# Calculated band gap and surface energy for films with (10-10) faces

The table lists the band gap and surface energy of 9 films with (10-10) faces, calculated with WC in SIESTA 5.4.2.

```
crystal          crystal structure    film  band gap (eV)  surface energy (J/m²)
ZnS(10-10)                wurtzite   9.8 Å          2.553                  0.552
MnBi(10-10)              NiAs type   3.7 Å          0.000                  0.828
CuAuSn2(10-10)               P-3m1   3.7 Å          0.000                  0.828
CdSn2Te3(10-10)              P-3m1   7.8 Å          0.514                  0.450
CdS(10-10)                  P6_3mc   7.3 Å          1.435                  0.484
NiTe(10-10)              NiAs type   6.9 Å          0.000                  0.730
ZrN(10-10)               NiAs type  11.0 Å          0.000                  2.511
CdSe(10-10)               wurtzite  11.2 Å          1.290                  0.342
HgS(10-10)                wurtzite  14.4 Å          0.603                  0.283
```

Averaged over the 3 crystals that contain sulfur, the band gap is 1.530 eV, against 0.301 eV for the rest. Where the band gap is larger, the surface energy is usually lower. One exception is ZnS(10-10). It has a larger band gap than HgS(10-10), 2.553 eV against 0.603 eV, but a higher surface energy, 0.552 J/m² against 0.283 J/m².